Notes on minimum optical phonon frequency, volume per atom and minimum direct gap of crystals of space group I4/mmm

I used SIESTA with LDA to calculate the minimum optical phonon frequency, volume per atom and minimum direct gap of the 10 crystals of space group I4/mmm in this table.

```
crystal,min. optical phonon at Γ (cm⁻¹),volume per atom (Å³),minimum direct gap (eV)
BaSe2,34.9,30.4,0.74
Ba2ZnN2,74.2,21.2,0.37
Cd3Br4F2,-50.7,28.3,1.82
SrSe2,27.6,27.0,0.32
Mg2ZnO3,169.4,9.2,3.64
Li2PdH4,246.7,8.7,1.96
Ba2SnO4,94.9,16.0,2.96
NaBrF,58.5,17.8,0.75
Ba2ZrS4,-59.2,26.5,0.45
CsBrF,37.5,27.4,2.45
```

Sorting by minimum optical phonon frequency roughly reverses the order by volume per atom, since higher minimum optical phonon frequencies tend to come with smaller volumes per atom. BaSe2 and Ba2ZrS4 go against this. BaSe2 has the higher minimum optical phonon frequency of the two, 34.9 cm⁻¹ compared with -59.2 cm⁻¹, but its volume per atom, 30.4 Å³, is larger than the 26.5 Å³ of Ba2ZrS4.

The densities are LDA values. Because LDA usually gives slightly smaller volumes than measured, they are probably slightly high. A negative entry in the phonon column marks an imaginary frequency. I take that as a sign that this form of the structure is not stable.